Calculations with r2SCAN in VASP gave the substitution energy, maximum gap near the Fermi level and change in volume per atom for 10 point defects in crystals that contain zinc, which are tabulated below.

```json
[
  {"crystal": "RbZn4As3", "crystal structure": "P4/mmm", "defect": "Cs-doped, cell of 32 atoms", "substitution energy (eV)": -0.075, "max. gap near the Fermi level (eV)": 0.243, "change in volume (%)": 1.2},
  {"crystal": "ZnSnP2", "crystal structure": "I-42d", "defect": "V-doped, cell of 32 atoms", "substitution energy (eV)": 0.310, "max. gap near the Fermi level (eV)": 0.288, "change in volume (%)": -1.5},
  {"crystal": "ZnHgS2", "crystal structure": "R3m", "defect": "Sb-doped, cell of 28 atoms", "substitution energy (eV)": 3.002, "max. gap near the Fermi level (eV)": 0.996, "change in volume (%)": 3.2},
  {"crystal": "LiZnP", "crystal structure": "half-Heusler", "defect": "Ni-doped, cell of 48 atoms", "substitution energy (eV)": 2.302, "max. gap near the Fermi level (eV)": 1.255, "change in volume (%)": -0.8},
  {"crystal": "Mg2Zn3O5", "crystal structure": "R3m", "defect": "Ag-doped, cell of 30 atoms", "substitution energy (eV)": 4.141, "max. gap near the Fermi level (eV)": 1.354, "change in volume (%)": 1.9},
  {"crystal": "ZnBeSi2As4", "crystal structure": "I-4", "defect": "Ga-doped, cell of 32 atoms", "substitution energy (eV)": 1.004, "max. gap near the Fermi level (eV)": 1.385, "change in volume (%)": 0.0},
  {"crystal": "Zn2BeCd3S6", "crystal structure": "P3m1", "defect": "Bi-doped, cell of 36 atoms", "substitution energy (eV)": 2.853, "max. gap near the Fermi level (eV)": 1.592, "change in volume (%)": 1.3},
  {"crystal": "ZnTe", "crystal structure": "zinc blende", "defect": "Se-doped, cell of 32 atoms", "substitution energy (eV)": -0.424, "max. gap near the Fermi level (eV)": 1.738, "change in volume (%)": -1.5},
  {"crystal": "ZnGa2S4", "crystal structure": "I-4", "defect": "Al-doped, cell of 35 atoms", "substitution energy (eV)": 1.143, "max. gap near the Fermi level (eV)": 2.783, "change in volume (%)": 1.7},
  {"crystal": "LiZnPS4", "crystal structure": "I-4", "defect": "Ge-doped, cell of 35 atoms", "substitution energy (eV)": 1.286, "max. gap near the Fermi level (eV)": 3.093, "change in volume (%)": 1.2}
]
```

Grouping the crystals showed a mean change in volume per atom of 1.9 % for the 4 that contain sulfur, against −0.1 % for all others. Crystals with a higher substitution energy mostly showed a larger change in volume per atom as well. The comparison of Ni-doped LiZnP with Cs-doped RbZn4As3 ran counter to this: a substitution energy of 2.302 eV against −0.075 eV came with a change in volume per atom of −0.8 % against 1.2 %, so the change in volume per atom of Ni-doped LiZnP was smaller.